### Formation energy, density and mean nearest-neighbour distance across crystals of space group Pn-3m

For 10 crystals of space group Pn-3m I calculated the formation energy, density and mean nearest-neighbour distance with PET-OMAD-S, using UPET, and collected the results below. Mean atomic mass comes from the formula alone, not from the calculations.

| crystal | mean atomic mass (u) | formation energy (eV/atom) | density (g/cm³) | mean nearest-neighbour distance (Å) |
|---|---|---|---|---|
| Sn3Bi2 | 154.82 | 0.2298 | 6.93 | 3.1112 |
| Na3LiTe2 | 55.19 | -0.8992 | 3.08 | 3.0709 |
| Mg3Bi2 | 98.17 | -0.1119 | 5.27 | 2.9294 |
| Hg3Sb2 | 169.06 | 0.2193 | 9.17 | 2.9185 |
| Mg3Sb2 | 63.29 | -0.2523 | 3.66 | 2.8561 |
| Mg3As2 | 44.55 | -0.4419 | 3.16 | 2.6683 |
| Ag2S | 82.60 | 0.0372 | 5.42 | 2.3108 |
| Li2S | 15.31 | -0.9878 | 1.10 | 2.2427 |
| GeC2N4 | 21.81 | 0.2083 | 1.56 | 1.2866 |
| SiC2N4 | 15.45 | -0.2486 | 1.21 | 1.2749 |

Of all the crystals here, Li2S has the lowest density, 1.10 g/cm³, and Hg3Sb2 the highest, 9.17 g/cm³. Crystals with a higher mean atomic mass mostly have a higher density as well, though not in every case. Na3LiTe2 and Mg3As2 go against this. Na3LiTe2 has the higher mean atomic mass of the two (55.19 u against 44.55 u), yet its density is lower: 3.08 g/cm³ against 3.16 g/cm³. Going down the group in Mg3As2 3.16 g/cm³, Mg3Sb2 3.66 g/cm³, Mg3Bi2 5.27 g/cm³, the density rises at each step.